**Calculated distance to the site's neighbours and change in volume per atom of point defects in crystals that contain nitrogen**

The following table reports calculated distance to the site's neighbours and change in volume per atom for 14 point defects in crystals that contain nitrogen, obtained with PET-OMat-S in UPET.

```
crystal    crystal structure                      defect  mean distance to neighbours (Å)  change in volume (%)
Li3BN2              P4_2/mnm  Ge-doped, cell of 24 atoms                             1.77                  6.39
ZrSi5N8                  I-4   V-doped, cell of 28 atoms                             1.89                  0.36
Al2GaN3                   Cm  Ge-doped, cell of 36 atoms                             1.90                 −0.44
SiGeSnN4                Imma  Al-doped, cell of 28 atoms                             2.02                 −0.07
AlGaInN3                P3m1                     16.7% C                             2.05                  2.00
HfTi3CN                 Amm2   W-doped, cell of 24 atoms                             2.14                 −1.90
GaAl3N4                   Cm  Cd-doped, cell of 32 atoms                             2.19                  2.61
Hf2Ti5N7                C2/m  Sn-doped, cell of 28 atoms                             2.20                  2.30
ScAlN2                 P-3m1  Sn-doped, cell of 48 atoms                             2.21                  0.29
TaNbVN3                  P-6                     5.56% S                             2.32                  2.77
TaN                 P6_3/mmc  In-doped, cell of 32 atoms                             2.37                  1.22
TiNb5C3N3                 Cm                     11.1% O                             2.37                  0.18
Zr8C3N5                   Cm                       20% O                             2.40                  0.35
Ta3Nb5N8                  Pm  Bi-doped, cell of 32 atoms                             2.41                  2.66
```

We find no evident connection between the change in volume per atom and the distance to the site's neighbours for this set of crystals. Separating the 3 crystals that contain carbon from the rest gives mean values of the change in volume per atom of −0.46 % and 1.83 %, respectively.